Crystals that contain chlorine compared by volume per atom and density

UPET calculations with PET-OMat-S give the volume per atom and density of the 6 crystals that contain chlorine listed here. Mean atomic masses are taken from the formulas rather than computed.

| crystal | structure | volume per atom (Å³) | density (g/cm³) | mean atomic mass (u) |
|---|---|---|---|---|
| Hg2PCl | P3m1 | 30.035 | 6.46 | 116.9 |
| Cs3RbCl4 | I4/mmm | 36.072 | 3.60 | 78.2 |
| K2YAuCl6 | Fm-3m | 30.759 | 3.11 | 57.7 |
| CuCl | zinc blende | 19.720 | 4.17 | 49.5 |
| MnNiCl4 | Cmmm | 21.095 | 3.35 | 42.6 |
| Li6HS2Cl | C2 | 17.130 | 1.38 | 14.2 |

Volume per atom and mean atomic mass tend to increase together across the table. One departure: Cs3RbCl4 exceeds Hg2PCl in volume per atom (36.072 Å³ against 30.035 Å³), while its mean atomic mass of 78.2 u is lower than the 116.9 u of Hg2PCl. The volume per atom is largest for Cs3RbCl4, at 36.072 Å³, and smallest for Li6HS2Cl, at 17.130 Å³.